# Comparison of crystals that contain molybdenum by formation energy, minimum optical phonon frequency and maximum zone-centre phonon frequency without LO shift

Calculated values of formation energy, minimum optical phonon frequency and maximum zone-centre phonon frequency without LO shift for 8 crystals that contain molybdenum are collected in the table. All calculations used MACE-MPA-0 and were run in MACE.

| crystal | formation energy (eV/atom) | min. optical phonon at Γ (cm⁻¹) | max. phonon at Γ, no LO shift (cm⁻¹) |
|---|---|---|---|
| MoB2 (P6/mmm) | -0.2925 | 332.13 | 768.30 |
| V2WMo2C5 (R-3m) | -0.0571 | -95.24 | 630.46 |
| MoN (P6_3/mmc) | -0.4018 | 105.31 | 621.63 |
| NbMoN2 (Pmm2) | -0.6771 | 175.56 | 554.27 |
| VWMoC (P3m1) | 0.1506 | -90.94 | 479.26 |
| WMoSi4 (Cmmm) | -0.4369 | 144.27 | 393.78 |
| NbMo3 (Cu3Au type) | 0.3970 | 70.13 | 218.90 |
| NbRuMo (P3m1) | 0.0132 | 93.09 | 209.64 |

NbMo3 has the highest formation energy in the table, at 0.3970 eV/atom, and NbMoN2 the lowest, at -0.6771 eV/atom. The formation energy broadly decreases as the minimum optical phonon frequency increases across the table. MoB2 is an exception: its minimum optical phonon frequency is higher than that of WMoSi4 (332.13 cm⁻¹ against 144.27 cm⁻¹), yet its formation energy is higher (-0.2925 eV/atom against -0.4369 eV/atom). Comparing NbMo3 with V2WMo2C5 gives a further deviation, since NbMo3 combines the higher minimum optical phonon frequency (70.13 cm⁻¹, against -95.24 cm⁻¹ for V2WMo2C5) with the higher formation energy (0.3970 eV/atom, against -0.0571 eV/atom).

Imaginary phonon frequencies are given in the table as negative values. Each one indicates an instability of the structure in its present form.